Computed band gap and electron affinity for films that contain gallium

Listed below are 9 films that contain gallium with their band gap and electron affinity, each worked out in VASP 6.6.1 with revTPSS. For the geometry, we relied on structures that had already been relaxed with PBE.

| crystal | crystal structure | film | band gap (eV) | electron affinity (eV) |
|---|---|---|---|---|
| AlGa2As3(010) | Imm2 | 6.1 Å | 0.357 | 4.93 |
| YSc2GaN4(110) | – | 10 Å, Ga at the surface | 0.292 | 4.42 |
| AlGa2Sb2As(100) | Imm2 | 8.6 Å | 0.550 | 4.18 |
| Ga2O3(0001) | R-3c | 9.1 Å | 2.731 | 4.14 |
| GaInP2(100) | Pmn2_1 | 8.1 Å | 1.805 | 3.65 |
| Ga3InAs4(010) | Cm | 4.1 Å | 1.868 | 3.63 |
| Sc2GaN3(10-10) | P-3m1 | 10.9 Å | 1.081 | 3.18 |
| MgScGaO4(11-20) | R3m | 8.3 Å | 3.168 | 2.58 |
| ScGaN2(010) | Pmmn | 4.5 Å | 1.880 | 2.14 |

Looking down the band gap column, the largest value belongs to MgScGaO4(11-20) (3.168 eV) and the smallest to YSc2GaN4(110) (0.292 eV). If you sort the crystals by electron affinity, the band gap generally falls as you go, if not at every single step. Ga2O3(0001) goes against this: its electron affinity is larger than that of Sc2GaN3(10-10) (4.14 eV against 3.18 eV), yet its band gap is larger (2.731 eV against 1.081 eV). The 3 crystals that contain arsenic have a mean band gap of 0.925 eV. The others average 1.826 eV.